# Minimum optical phonon frequency, maximum zone-centre phonon frequency without LO shift and density across crystals that contain tantalum

This table holds calculated values of minimum optical phonon frequency, maximum zone-centre phonon frequency without LO shift and density for 19 crystals that contain tantalum. The calculations used PET-MAD-S 1.6 and were run in UPET 0.3.1.

```
crystal        structure  min. optical phonon at Γ (cm⁻¹)  max. phonon at Γ, no LO shift (cm⁻¹)  density (g/cm³)
TiTaW6              Pmmm                           117.90                                   262            17.04
TaWMoN3             Amm2                            93.85                                   542            13.47
TaWSi               P3m1                            80.33                                   403            13.28
Ta5NbN6               Cm                           147.59                                   701            13.04
ZrTa4C5             R-3m                            74.67                                   639            12.67
Ta4NbC5            P-6m2                            44.40                                   578            12.55
TaNbBi2             Imm2                            89.97                                   230            12.52
Ta2AsP             P-6m2                           142.18                                   388            11.76
TaWSi2Ge2           C2/m                           136.37                                   333            10.68
Ta3V7C6            P-62m                            95.97                                   627             9.68
Ta3Si5Ge              C2                           119.02                                   391             9.61
TaWMo3P5            P3m1                            80.80                                   434             9.12
TaMoAs3             C2/m                            85.45                                   303             9.00
Ba3Mg2Ta3Sb10       Amm2                           -70.54                                   258             7.61
Ta3SiGe4           P-43m                            22.57                                   302             7.44
Ti2TaSiC2         P6_3mc                            61.32                                   629             7.39
TaNbMoSi6             P2                           154.78                                   410             7.11
TaSi4C5              R3m                            96.63                                   869             5.29
TaSbO5              I4mm                          -160.31                                   999             4.96
```

Across the table, the minimum optical phonon frequency and the density vary without a clear connection. A similar minimum optical phonon frequency does not guarantee a similar density. TiTaW6 and Ta3Si5Ge have minimum optical phonon frequencies of 117.90 cm⁻¹ and 119.02 cm⁻¹ but densities of 17.04 g/cm³ and 9.61 g/cm³.

Negative entries in the phonon table stand for imaginary frequencies. Where they appear, the structure is not stable in this form.